**Values of minimum direct gap and effective electron mass for crystals that contain silicon**

This table contains calculated minimum direct gap and effective electron mass for 6 crystals that contain silicon. Method: BLYP. Code: VASP. Structures: relaxed with r2SCAN prior to these calculations. The mean atomic mass is not a calculated result. It follows from the chemical formula.

```
crystal             minimum direct gap (eV)  electron mass (mₑ)  mean atomic mass (u)
ZnAu2SiS4 (I-42m)                      0.40                0.10                    77
BaNa2SiSe4 (I-42m)                     2.33                0.46                    66
SnSiO4 (P2)                            2.32                0.49                    35
BaNa2SiTe4 (I-42m)                     1.13                0.41                    90
SiGeO4 (Cc)                            4.70                0.53                    27
SiGe5N8 (Pm)                           2.65                0.30                    36
```

A larger effective electron mass mostly goes with a lower mean atomic mass in these crystals. Counter to this, BaNa2SiSe4 combines a larger effective electron mass than SiGe5N8 (0.46 mₑ against 0.30 mₑ) with a higher mean atomic mass (66 u against 36 u). SiGeO4 has the largest effective electron mass in the table, 0.53 mₑ. The smallest is that of ZnAu2SiS4, 0.10 mₑ.